Crystals that contain copper: calculated elastic constant C33 and formation energy

I ran PET-OMat-S calculations in UPET 0.3.1 for 12 crystals that contain copper, and the table below gives the elastic constant C33 and formation energy that came out of them.

| crystal | C33 (GPa) | formation energy (eV/atom) |
|---|---|---|
| Al2CuIr (P4mm) | 289.61 | -0.434 |
| Zn2InCuS4 (I-42m) | 91.53 | -0.654 |
| TbYZr2Cu4Ru4 (P3m1) | 172.85 | -0.248 |
| NiCu2Pt (P4/mmm) | 224.30 | -0.073 |
| InCu2Sb (P4/mmm) | 84.48 | 0.222 |
| Al2NiCu4Ag (R3m) | 236.48 | -0.152 |
| CaCdCu4Sn2S8 (P-42m) | 68.79 | -0.569 |
| Ni2CuSn (P-6m2) | 185.65 | 0.114 |
| NbCu (NiAs type) | 196.10 | 0.583 |
| Al5CuWMo (P4/mmm) | 265.16 | -0.183 |
| ZnCuTeS (R3m) | 94.47 | -0.282 |
| FeCo2Cu (P4/mmm) | 205.23 | 0.066 |

No crystal in the table has a formation energy above that of NbCu, which is 0.583 eV/atom, or below that of Zn2InCuS4, which is -0.654 eV/atom. The elastic constant C33 and the formation energy do not seem to be connected in any obvious way here.